This table covers 16 crystals that contain copper. It shows the bulk modulus, shear modulus and maximum zone-centre phonon frequency without LO shift of each. The values were computed with MACE-MPA-0, using MACE 0.3.16.

```
crystal     structure  bulk modulus (GPa)  shear modulus (GPa)  max. phonon at Γ, no LO shift (cm⁻¹)
Mn2InCuTe4      I-42m               40.23                14.63                                 173.5
Tl2CuAgS4         I-4               47.46                14.19                                 264.0
CuAuSi4Sn4         C2               60.67                12.72                                 334.9
ZrTiCu2        P4/mmm              105.87                27.52                                 201.5
AlCd2Cu5       I4/mmm              106.03                37.17                                 284.6
Ti2AlCu        I4/mmm              107.13                46.45                                 321.8
Mg2Cu3O5        I-4m2              116.50                24.85                                 506.9
Zn5CuO6            Cm              126.84                33.63                                 503.5
YNi4Cu           Cmmm              135.87                67.87                                 289.5
CoCu3            R-3m              139.20                55.03                                 238.2
GaCuW2O8           P2              143.75                47.40                                 783.0
CoCu3            Imm2              145.13                53.75                                 243.5
Al8Cu2PtIr       C222              148.53                52.50                                 332.2
NiCu2Pt        I4/mmm              167.50                58.65                                 216.4
CuAgPtIr         P3m1              172.71                59.21                                 193.8
Ta2CuAu          Pmmm              191.27                59.63                                 178.2
```

The shear modulus mostly grows with the bulk modulus. A few crystals may break this pattern. Compare Al8Cu2PtIr with YNi4Cu. The bulk modulus is higher for Al8Cu2PtIr, at 148.53 GPa against 135.87 GPa. The shear modulus of Al8Cu2PtIr, 52.50 GPa, is nevertheless lower than that of YNi4Cu, 67.87 GPa.

Split the table by whether the crystals contain platinum. The 3 that do have a mean shear modulus of 56.79 GPa. The rest have 38.06 GPa. Of all crystals here, YNi4Cu has the highest shear modulus. Its value is 67.87 GPa. The lowest shear modulus is that of CuAuSi4Sn4, at 12.72 GPa.